Calculations with LDA in Elk provide the densities of states near the Fermi level of the 14 crystals of three elements gathered in the table below. The geometries on which these values rest were obtained earlier by relaxation with r2SCAN+rVV10. Unlike the other columns, the mean atomic mass requires no calculation of this kind, since it is fixed by the formula alone.

```
crystal            DOS within 0.2 eV of the Fermi level (states/eV per atom)  mean atomic mass (u)
MoSnSe4 (P2/m)                                                         0.591                 88.42
SiGe2C (P-6m2)                                                         0.204                 46.34
SiPb2C (P-6m2)                                                         0.592                113.62
HfSiC2 (P-6m2)                                                         0.193                 57.65
HgGeSe (P3m1)                                                          0.179                117.40
Ti2Te2C (I4/mmm)                                                       0.964                 72.59
Ga2Ge2Te5 (P-3m1)                                                      0.360                102.52
ReWTe4 (P-6m2)                                                         0.531                146.74
CdSnTe2 (P4mm)                                                         0.363                121.58
SiSnTe (P4/nmm)                                                        0.415                 91.46
Ti2CS2 (I4/mmm)                                                        0.338                 34.37
Ga2Pb2Te5 (P-3m1)                                                      0.313                132.43
CdGeSe (P3m1)                                                          0.329                 88.00
MoSnTe4 (P2/m)                                                         0.662                120.84
```

No clear connection between the mean atomic mass and the density of states near the Fermi level can be made out in this table. Among the 4 crystals that contain germanium, the density of states near the Fermi level is 0.268 states/eV per atom on average, while the remaining crystals give a mean of 0.496 states/eV per atom.